## Lattice parameter a and lattice parameter b of crystals of space group P2/m that contain tellurium

Listed here are 9 crystals of space group P2/m that contain tellurium with their lattice parameter a and lattice parameter b, as calculated with PBEsol in CP2K 2026.2. Unlike the other columns, the mean atomic mass comes from the formula and not from any calculation.

| crystal | a (Å) | mean atomic mass (u) | b (Å) |
|---|---|---|---|
| SnPbTeSe | 7.6863 | 133.1 | 4.43 |
| Pb4TeSeS2 | 7.5673 | 137.4 | 4.37 |
| Ge2Sn4Te3Se3 | 7.3874 | 103.3 | 4.29 |
| Pb4TeSeSO | 7.3067 | 135.4 | 4.31 |
| ZrCrAgTe4 | 6.8559 | 108.8 | 3.99 |
| AuBiTe4 | 5.8503 | 152.7 | 4.23 |
| VPdTe2S2 | 5.7884 | 79.4 | 3.53 |
| PdSnTe2S2 | 5.6295 | 90.7 | 3.80 |
| PdPtTe2S2 | 5.2021 | 103.5 | 3.80 |

Where one crystal has a larger lattice parameter a than another, its lattice parameter b is usually larger too. Compare VPdTe2S2 and PdPtTe2S2. Although the lattice parameter a of VPdTe2S2 (5.7884 Å) is larger than that of PdPtTe2S2 (5.2021 Å), the lattice parameter b of VPdTe2S2 (3.53 Å) is smaller than that of PdPtTe2S2 (3.80 Å). A mean lattice parameter a of 7.4869 Å for the 4 crystals that contain selenium stands against a mean of 5.8652 Å for all others. Of the crystals listed, SnPbTeSe has the largest lattice parameter a, 7.6863 Å, and PdPtTe2S2 the smallest, 5.2021 Å.